### Isotopically pure lattice thermal conductivity at 300 K and volume per atom for crystals of space group R3m

Listed: 8 crystals of space group R3m, with their isotopically pure lattice thermal conductivity at 300 K and volume per atom from PBEsol calculations in VASP 6.6.1.

```
crystal      lattice thermal conductivity at 300 K, single isotopes (W/(m K))  volume per atom (Å³)
GaAlP2                                                                  49.38                 20.29
Ge2SiN4                                                                 45.61                  9.39
Si3Ge4Sn                                                                30.71                 22.94
AlGa4Sb5                                                                25.82                 28.71
AlGa2In2Sb5                                                             10.11                 31.17
In5SbAs3P                                                                9.60                 28.90
AlIn4Sb5                                                                 9.30                 33.54
Cd5Te2Se3                                                                4.22                 30.55
```

The volume per atom tends to be smaller where the isotopically pure lattice thermal conductivity at 300 K is higher. This does not hold for GaAlP2 and Ge2SiN4. The isotopically pure lattice thermal conductivity at 300 K of GaAlP2, 49.38 W/(m K), exceeds the 45.61 W/(m K) of Ge2SiN4, but the volume per atom of GaAlP2 is larger: 20.29 Å³ against 9.39 Å³. Isotopically pure lattice thermal conductivity at 300 K: maximum 49.38 W/(m K) (GaAlP2), minimum 4.22 W/(m K) (Cd5Te2Se3).